# Gap between filled and empty levels and change in volume per atom calculated for point defects in crystals that contain bismuth

Calculations with HSE06, run in the unnamed plane-wave code, gave the gap between filled and empty levels and change in volume per atom of 7 point defects in crystals that contain bismuth, which are listed in the table.

| crystal | crystal structure | defect | gap between filled and empty levels (eV) | change in volume (%) |
|---|---|---|---|---|
| SrAgBiSe3 | P2_1/m | Sn-doped, cell of 24 atoms | 0.284 | -0.731 |
| Bi2S3O12 | C2/c | Ti-doped, cell of 34 atoms | 3.302 | 0.075 |
| AlBiO3 | R3c | 12.5% Sb | 3.925 | 0.544 |
| BiSeO | I4/mmm | P-doped, cell of 30 atoms | 0.000 | -0.485 |
| BaBiO3 | C2/m | 25% As | 1.625 | -6.122 |
| InBiO3 | R3c | Ge-doped, cell of 40 atoms | 2.022 | -0.025 |
| Bi2SeO2 | I4/mmm | 25% Ga | 1.456 | -0.291 |

In this set, the gap between filled and empty levels was largest for AlBiO3 with 12.5% Sb, with 3.925 eV, and smallest for P-doped BiSeO, with 0.000 eV. The gap between filled and empty levels and the change in volume per atom mostly rose together: crystals with a larger gap between filled and empty levels generally showed a larger change in volume per atom. BaBiO3 with 25% As did not follow this tendency. Its gap between filled and empty levels was larger than that of P-doped BiSeO (1.625 eV against 0.000 eV), yet its change in volume per atom was smaller, at -6.122 % against -0.485 %. We compared the 3 crystals that contain selenium with the rest: their mean gap between filled and empty levels was 0.580 eV, compared with 2.718 eV for the others.